Values of mean nearest-neighbour distance and minimum direct gap for single layers that contain nitrogen

Listed are 13 single layers that contain nitrogen with their mean nearest-neighbour distance and minimum direct gap, each calculated with PBE in GPAW.

```
crystal    mean nearest-neighbour distance (Å)  minimum direct gap (eV)
ZrHfI2N2                                  2.46                     1.99
Zr2BrN2Cl                                 2.38                     2.05
Hf2BrN2Cl                                 2.37                     2.44
ZrHfN2Cl2                                 2.34                     2.27
Hf2BrN2F                                  2.30                     2.47
Ti2BrN2Cl                                 2.25                     1.47
TiBrN                                     2.22                     0.61
Ge2IN                                     2.20                     1.02
Ge2BrN                                    2.17                     1.12
Zn2IN                                     2.16                     0.71
Zn2BrN                                    2.10                     0.61
Zn2NCl                                    2.07                     0.48
Ga3P2N                                    2.03                     0.82
```

Where the minimum direct gap is larger, the mean nearest-neighbour distance is mostly larger too. A counterexample is Hf2BrN2F, whose minimum direct gap of 2.47 eV is larger than the 1.99 eV of ZrHfI2N2, while its mean nearest-neighbour distance, 2.30 Å, is smaller than the 2.46 Å found for ZrHfI2N2.

Ga3P2N and TiBrN form another exception. Although the minimum direct gap of Ga3P2N is larger (0.82 eV against 0.61 eV), its mean nearest-neighbour distance is smaller (2.03 Å against 2.22 Å). The 4 crystals that contain hafnium have a mean minimum direct gap of 2.29 eV, the others one of 0.99 eV. At the extremes of minimum direct gap stand Hf2BrN2F with 2.47 eV and Zn2NCl with 0.48 eV.